This table gives calculated values of the minimum direct gaps for 9 crystals that contain fluorine. The calculations used G0W0@LDA as implemented in ABINIT 10.8.3. Structural relaxation was done beforehand with PBE, a different method from that of the calculations themselves. The mean atomic mass in the table is not a result of the calculations but follows directly from the chemical formula.

```
crystal                    mean atomic mass (u)  minimum direct gap (eV)
MgF2 (rutile)                              20.8                     11.5
CaF2 (fluorite)                            26.0                     11.0
NaMgF3 (cubic perovskite)                  20.9                     11.0
CaLiF3 (cubic perovskite)                  20.8                     10.7
SrF2 (fluorite)                            41.9                     10.4
BaLiF3 (cubic perovskite)                  40.3                     10.2
PbF2 (fluorite)                            81.7                      6.9
CdF2 (fluorite)                            50.1                      6.4
CaCuF3 (P2/m)                              32.1                      5.5
```

The minimum direct gap ranges from 5.5 eV for CaCuF3 to 11.5 eV for MgF2. As a rule, a higher mean atomic mass goes with a smaller minimum direct gap, though the pattern is not strict. The trend does not hold everywhere. Compared with CaCuF3, SrF2 has a higher mean atomic mass (41.9 u against 32.1 u), but its minimum direct gap is larger (10.4 eV against 5.5 eV).